Values of distance to the site's neighbours and change in volume per atom are given for 11 point defects in crystals that contain selenium. All were calculated with PBE in VASP.

| crystal | crystal structure | defect | mean distance to neighbours (Å) | change in volume (%) |
|---|---|---|---|---|
| Sn2SeS | R-3m | Sb-doped, cell of 28 atoms | 3.0360 | 2.06 |
| Cd2SeS | P3m1 | 5.56% Sb | 2.7854 | 1.50 |
| Cd5Te2Se2S | R3m | 6.67% In | 2.7952 | 1.12 |
| Mg6Te5Se | P3m1 | 5% Bi | 2.8861 | 0.40 |
| Zr2FeRuSe2 | R3m | 25% As | 2.7979 | 0.08 |
| SnSeS | Cm | 12.5% As | 2.7524 | -0.29 |
| CaSe | rock salt | P-doped, cell of 32 atoms | 2.9388 | -0.30 |
| CdPbTeSe | R3m | 14.3% Al | 2.7691 | -0.71 |
| HgCdSe2 | P3m1 | S-doped, cell of 36 atoms | 2.6039 | -0.74 |
| Hg2TeSe | P3m1 | Mn-doped, cell of 36 atoms | 2.6536 | -1.11 |
| CaY2Se4 | spinel | Zr-doped, cell of 28 atoms | 2.7632 | -1.48 |

Crystals with a larger change in volume per atom tend to have a larger distance to the site's neighbours. An exception is Cd2SeS with 5.56% Sb: its change in volume per atom is larger than that of P-doped CaSe (1.50 % against -0.30 %), but its distance to the site's neighbours is smaller (2.7854 Å against 2.9388 Å). The comparison of SnSeS with 12.5% As with CdPbTeSe with 14.3% Al is also not in line with the tendency: SnSeS with 12.5% As has the larger change in volume per atom of the two (-0.29 % for SnSeS with 12.5% As, -0.71 % for CdPbTeSe with 14.3% Al), and nevertheless its distance to the site's neighbours is smaller (2.7524 Å for SnSeS with 12.5% As, 2.7691 Å for CdPbTeSe with 14.3% Al).